# Density of states near the Fermi level, maximum atomic spin moment and degree of spin polarisation near the Fermi level of crystals of space group I4/mmm that contain silicon

Using FLEUR at the PBEsol level, the density of states near the Fermi level, maximum atomic spin moment and degree of spin polarisation near the Fermi level were computed for 9 crystals of space group I4/mmm that contain silicon, and the table below reports them. While the other values are calculated, the mean atomic mass is simply obtained from the chemical formula.

| crystal | DOS within 0.2 eV of the Fermi level (states/eV per atom) | max. spin moment of an atom (μB) | degree of spin polarisation (%) | mean atomic mass (u) |
|---|---|---|---|---|
| GdFe2Si2 | 0.9 | 7.0 | 2.36 | 65.0 |
| GdOs2Si2 | 0.6 | 6.9 | 12.02 | 118.8 |
| GdNi2Si2 | 0.7 | 7.0 | 12.13 | 66.2 |
| SmMn2Si2 | 2.2 | 5.4 | 63.15 | 63.3 |
| NdMn2Si2 | 1.8 | 3.0 | 70.86 | 62.1 |
| NdNi2Si2 | 3.3 | 3.1 | 74.92 | 63.6 |
| ErPt2Si2 | 3.6 | 2.5 | 82.76 | 122.7 |
| NdZn2Si2 | 3.0 | 3.3 | 85.37 | 66.2 |
| NdAu2Si2 | 3.3 | 3.3 | 91.33 | 118.9 |

As a broad tendency, the crystals with a larger maximum atomic spin moment are the ones with a lower density of states near the Fermi level, though not in every case. A counterexample appears with NdAu2Si2 and NdMn2Si2: with 3.3 μB against 3.0 μB, NdAu2Si2 has the larger maximum atomic spin moment, and still its density of states near the Fermi level is higher, at 3.3 states/eV per atom compared with 1.8 states/eV per atom. Averaged over the 3 crystals that contain gadolinium, the maximum atomic spin moment is 7.0 μB. For the rest of the table the mean is 3.4 μB.